**Work function and density of states near the Fermi level, computed for films that contain titanium**

The table lists work function and density of states near the Fermi level for 10 films that contain titanium. All values were calculated at the LDA level with CP2K. The calculations use structures previously relaxed with PBE.

```json
[
  {"crystal": "ZrTi2N3(010)", "crystal structure": "Immm", "film": "8.8 Å", "work function (eV)": 3.077, "DOS within 0.2 eV of the Fermi level (states/eV per atom)": 0.49},
  {"crystal": "Ti2PN(11-20)", "crystal structure": "R-3m", "film": "7.9 Å", "work function (eV)": 4.312, "DOS within 0.2 eV of the Fermi level (states/eV per atom)": 0.56},
  {"crystal": "TiCo6Ge6(10-11)", "crystal structure": "P6/mmm", "film": "11.4 Å", "work function (eV)": 4.816, "DOS within 0.2 eV of the Fermi level (states/eV per atom)": 0.76},
  {"crystal": "TiH2(111)", "crystal structure": "fluorite", "film": "7.7 Å", "work function (eV)": 4.635, "DOS within 0.2 eV of the Fermi level (states/eV per atom)": 0.79},
  {"crystal": "Ti4CN3(11-20)", "crystal structure": "R-3m", "film": "7.5 Å", "work function (eV)": 3.676, "DOS within 0.2 eV of the Fermi level (states/eV per atom)": 0.40},
  {"crystal": "TiCu(110)", "crystal structure": "P4/nmm", "film": "8.8 Å", "work function (eV)": 4.545, "DOS within 0.2 eV of the Fermi level (states/eV per atom)": 0.86},
  {"crystal": "ZrTi3N4(010)", "crystal structure": "C2/m", "film": "6.1 Å", "work function (eV)": 3.536, "DOS within 0.2 eV of the Fermi level (states/eV per atom)": 0.51},
  {"crystal": "TiMo5(101)", "crystal structure": "P4/mmm", "film": "9.0 Å", "work function (eV)": 4.129, "DOS within 0.2 eV of the Fermi level (states/eV per atom)": 0.93},
  {"crystal": "Ti2MoSi6(001)", "crystal structure": "C222", "film": "19.6 Å", "work function (eV)": 4.017, "DOS within 0.2 eV of the Fermi level (states/eV per atom)": 0.50},
  {"crystal": "Ti3Se4(0001)", "crystal structure": "P6_3/m", "film": "3.6 Å", "work function (eV)": 4.818, "DOS within 0.2 eV of the Fermi level (states/eV per atom)": 0.88}
]
```

- The largest value of work function belongs to Ti3Se4(0001) (4.818 eV), the smallest to ZrTi2N3(010) (3.077 eV).
- In most cases, the higher the density of states near the Fermi level, the larger the work function.
- TiMo5(101) departs from the tendency relative to TiCo6Ge6(10-11): density of states near the Fermi level 0.93 states/eV per atom against 0.76 states/eV per atom, work function 4.129 eV against 4.816 eV. Its work function is thus smaller although its density of states near the Fermi level is higher.
- The 4 crystals that contain nitrogen have a mean work function of 3.650 eV. For the others, the mean is 4.493 eV.